This table contains the gap between filled and empty levels and change in volume per atom of 14 rhenium-doped crystals. All values were obtained from calculations with HSE06 in the unnamed code.

| crystal | crystal structure | defect | gap between filled and empty levels (eV) | change in volume (%) |
|---|---|---|---|---|
| InCuSe2 | I-42d | Re-doped, cell of 32 atoms | 0.6 | -1.68 |
| GeTe | R3m | Re-doped, cell of 54 atoms | 0.5 | -1.65 |
| SrTiO3 | I4/mcm | Re-doped, cell of 40 atoms | 1.4 | 0.78 |
| Cu2ZnSnSe4 | I-42m | Re-doped, cell of 40 atoms | 0.7 | -1.06 |
| InP | wurtzite | Re-doped, cell of 36 atoms | 1.0 | -1.44 |
| HfO2 | P4_2/nmc | Re-doped, cell of 48 atoms | 1.9 | -1.09 |
| SiO2 | P4_2/mnm | Re-doped, cell of 48 atoms | 1.9 | 2.58 |
| ScTaO4 | P2/c | Re-doped, cell of 24 atoms | 1.8 | -0.32 |
| SnS | Pnma | Re-doped, cell of 32 atoms | 0.5 | -1.00 |
| SnS2 | Fd-3m | Re-doped, cell of 24 atoms | 1.2 | -1.11 |
| ZrO2 | P4_2/nmc | Re-doped, cell of 48 atoms | 1.9 | -1.16 |
| TaNO | C2/m | Re-doped, cell of 36 atoms | 1.3 | -0.20 |
| Ta3N5 | Cmcm | Re-doped, cell of 48 atoms | 1.1 | -0.26 |
| SiC | P6_3mc | Re-doped, cell of 32 atoms | 0.0 | 2.16 |

Of the crystals in the table, Re-doped SiO2 has the largest change in volume per atom (2.58 %) and Re-doped InCuSe2 the smallest (-1.68 %). No clear connection between the change in volume per atom and the gap between filled and empty levels can be discerned in these data.